## Computed Fermi velocity and formation energy: crystals of space group R-3m

The table lists Fermi velocity and formation energy for 17 crystals of space group R-3m, calculated with PBEsol in GPAW.

| crystal | mean Fermi velocity (×10⁵ m/s) | formation energy (eV/atom) |
|---|---|---|
| InAg2 | 11.4 | 0.017 |
| CsTlH2 | 6.2 | 0.139 |
| SrHfP2 | 5.9 | −1.233 |
| TaMo | 5.6 | 0.247 |
| Lu2BiP | 5.6 | −1.143 |
| TaW | 5.1 | 0.408 |
| Ti2CO | 4.9 | −1.867 |
| NbVC2 | 4.8 | −0.531 |
| PtSnO2 | 4.8 | −0.683 |
| TaWSi2 | 4.6 | 0.240 |
| TaCrC2 | 3.5 | −0.244 |
| CoAg | 3.3 | 0.445 |
| Ca2P | 2.9 | −0.862 |
| V2SiC | 2.8 | −0.494 |
| YSc | 2.8 | 0.069 |
| CeHf | 2.6 | 0.193 |
| CeTiS2 | 2.1 | −1.714 |

Here the formation energy says little about the Fermi velocity. The highest Fermi velocity belongs to InAg2 (11.4 ×10⁵ m/s), the lowest to CeTiS2 (2.1 ×10⁵ m/s).